## Mean nearest-neighbour distance and effective hole mass of crystals that contain gallium

The table lists the mean nearest-neighbour distance and effective hole mass of 9 crystals that contain gallium, calculated with PBEsol in SIESTA.

| crystal | mean nearest-neighbour distance (Å) | hole mass (mₑ) |
|---|---|---|
| YAl2Ga4InN8 (Cm) | 1.948 | 2.34 |
| AlGa2As3 (I-4m2) | 2.466 | 0.17 |
| YScAlGaN4 (P2/m) | 2.093 | 0.23 |
| ScGaAsP (P3m1) | 2.445 | 0.20 |
| Y2GaInN4 (P-42m) | 2.098 | 1.65 |
| Sc2AlGaIn2N6 (Cm) | 2.017 | 1.03 |
| LuGaO3 (R3m) | 2.076 | 1.53 |
| Ga2BAs2P (Imm2) | 2.190 | 0.18 |
| Ga5As4P (R3m) | 2.437 | 0.09 |

The calculated effective hole mass was largest for YAl2Ga4InN8 (2.34 mₑ) and smallest for Ga5As4P (0.09 mₑ). As a tendency, the mean nearest-neighbour distance was smaller for crystals with a larger effective hole mass. Y2GaInN4 and Sc2AlGaIn2N6 did not follow this tendency. Y2GaInN4 had the larger effective hole mass of the two (1.65 mₑ against 1.03 mₑ), but its mean nearest-neighbour distance of 2.098 Å was larger than the 2.017 Å of Sc2AlGaIn2N6. Averaged over the 3 crystals that contain indium, the effective hole mass was 1.67 mₑ. For the remaining crystals the mean was 0.40 mₑ.